This table covers 12 crystals of space group F-43m that contain oxygen. Listed are densities, calculated at the PBE level with VASP 6.6.1. Unlike the other columns, mean atomic mass follows from the formula alone.

```
crystal  density (g/cm³)  mean atomic mass (u)
Mg2O5                2.3                 18.37
Na4AlO               1.6                 22.49
CdSi4O               4.3                 40.12
NiSbO4               6.4                 40.74
Mg2WO4               3.9                 42.35
NdAgO4               7.4                 52.68
TiPbO4               7.7                 53.18
ZrPbO4               8.3                 60.40
KRu4O                7.6                 76.56
In5O                 6.2                 98.35
La4TaO               7.4                125.43
LuHf4O              10.7                150.82
```

Of all entries, LuHf4O shows the highest density and Na4AlO the lowest: 10.7 g/cm³ against 1.6 g/cm³. Mean atomic mass generally follows density: crystals whose density is higher mostly have a higher mean atomic mass. An exception: TiPbO4 has a density of 7.7 g/cm³ against 6.2 g/cm³ for In5O, so the higher value, but a mean atomic mass of 53.18 u against 98.35 u, which is lower. Although the atoms of In5O are heavier than those of TiPbO4, In5O is the less dense crystal. Its atoms take up more room, 26.3 Å³ against 11.5 Å³ per atom, and this outweighs the higher mass. Another exception: ZrPbO4 has a higher density than La4TaO (8.3 g/cm³ versus 7.4 g/cm³), while its mean atomic mass is lower (60.40 u versus 125.43 u). The lower density of La4TaO comes from looser packing, not from lighter atoms. Its volume per atom is 28.3 Å³, compared with 12.0 Å³ for ZrPbO4, while its atoms are the heavier ones.